# Table of effective electron masses for crystals that contain tin

Calculations with GLLB-SC in GPAW were carried out for 10 crystals that contain tin, and the resulting effective electron masses are collected in the table. Geometries were taken from a previous relaxation with r2SCAN. Unlike the other columns, the mean atomic mass is taken from the formula rather than from the calculations.

| crystal | electron mass (mₑ) | mean atomic mass (u) |
|---|---|---|
| BaHf2SnO6 (Pmm2) | 0.87 | 70.9 |
| Sn2SeS3 (C2) | 0.39 | 68.8 |
| ZrHfSn2S8 (C2/m) | 0.27 | 63.6 |
| BaSnO3 (cubic perovskite) | 0.23 | 60.8 |
| HfSnO4 (P4/mmm) | 0.31 | 60.2 |
| Sr3Hf2SnO9 (P4/mmm) | 0.50 | 58.8 |
| SrSnO3 (Pnma) | 0.36 | 50.9 |
| Ge3Sn3N8 (C2) | 0.16 | 49.0 |
| Si8Ge3Sn (C2) | 0.28 | 46.8 |
| Si2GeSnO8 (P1) | 0.82 | 31.3 |

Of all entries, BaHf2SnO6 has the largest effective electron mass, at 0.87 mₑ, while Ge3Sn3N8 has the smallest effective electron mass, at 0.16 mₑ. When effective electron mass is compared with mean atomic mass, no clear pattern is found for these crystals. The mean effective electron mass is 0.52 mₑ for the 6 crystals that contain oxygen and 0.28 mₑ for all others in the table.